# Poisson's ratio, shear modulus and Debye temperature of crystals of three elements

I calculated the Poisson's ratio, shear modulus and Debye temperature of 8 crystals of three elements with PBEsol in the unnamed code, and the table below lists the results.

| crystal | Poisson's ratio | shear modulus (GPa) | elastic Debye temperature (K) |
|---|---|---|---|
| ZrVMo2 (P2/m) | 0.38 | 51.0 | 323.21 |
| ZrTiCu (P4/nmm) | 0.34 | 42.5 | 329.23 |
| CsAgO (I4/mmm) | 0.34 | 9.0 | 144.75 |
| Ba3Y2O6 (I4/mmm) | 0.33 | 36.2 | 319.83 |
| Zn3SeS2 (Imm2) | 0.31 | 32.6 | 323.88 |
| Sc4AlRu3 (Im-3m) | 0.31 | 60.9 | 402.86 |
| VSnO4 (Cmmm) | 0.29 | 105.9 | 633.50 |
| ZnBeS2 (I-42d) | 0.27 | 48.0 | 482.84 |

VSnO4 has the highest Debye temperature in the table (633.50 K), and CsAgO has the lowest Debye temperature (144.75 K). I see a tendency for the Debye temperature to be higher where the shear modulus is higher. I note ZrVMo2 as an exception. Against ZrTiCu, it has the higher shear modulus (51.0 GPa against 42.5 GPa), while its Debye temperature is lower (323.21 K against 329.23 K).